## Crystals that contain germanium and their volume per atom and density

For each of 12 crystals that contain germanium, the volume per atom and density were calculated using PBEsol+U as implemented in Quantum ESPRESSO, and the results are collected in the following table.

```
crystal            volume per atom (Å³)  density (g/cm³)
SiGeO4 (Cmmm)                     8.625              5.3
TiGe2O6 (C2)                     15.151              3.5
HfTi2GeO8 (P3)                   24.666              2.7
GeO2 (I4_1/amd)                  10.514              5.5
LaTaGe2O8 (I-4m2)                12.618              6.5
GeO2 (P3_121)                    13.546              4.3
SiGeO4 (F-43m)                   18.829              2.4
TiGeO4 (P321)                    19.487              2.6
GeO2 (Fd-3m)                     20.831              2.8
TiGeO4 (F-43m)                   22.791              2.2
TiGeO4 (Cmmm)                     9.960              5.1
Ti2GeO6 (C222)                   19.043              2.6
```

The density and the volume per atom are inversely correlated in this set: a higher density is mostly accompanied by a smaller volume per atom. A comparison of HfTi2GeO8 and SiGeO4 (F-43m) runs against this tendency. HfTi2GeO8 has the higher density of the two (2.7 g/cm³ against 2.4 g/cm³), while its volume per atom (24.666 Å³) is larger than that of SiGeO4 (F-43m) (18.829 Å³).

The higher density of HfTi2GeO8 relative to SiGeO4 (F-43m), despite its larger volume per atom, follows from its greater mean atomic mass, 39.6 u compared with 27.5 u. Since density is mean atomic mass over volume per atom, the heavier atoms more than offset the extra volume. Another such case involves LaTaGe2O8 and SiGeO4 (Cmmm). Here LaTaGe2O8 has the higher density (6.5 g/cm³ versus 5.3 g/cm³), whereas its volume per atom (12.618 Å³) is larger than that of SiGeO4 (Cmmm) (8.625 Å³). Because density equals the mean atomic mass divided by the volume per atom, the heavier atoms of LaTaGe2O8 (49.4 u, compared with 27.5 u for SiGeO4 (Cmmm)) make it the denser of the two, even though its volume per atom is larger. The values of volume per atom span the interval between 8.625 Å³, for SiGeO4 (Cmmm), and 24.666 Å³, for HfTi2GeO8.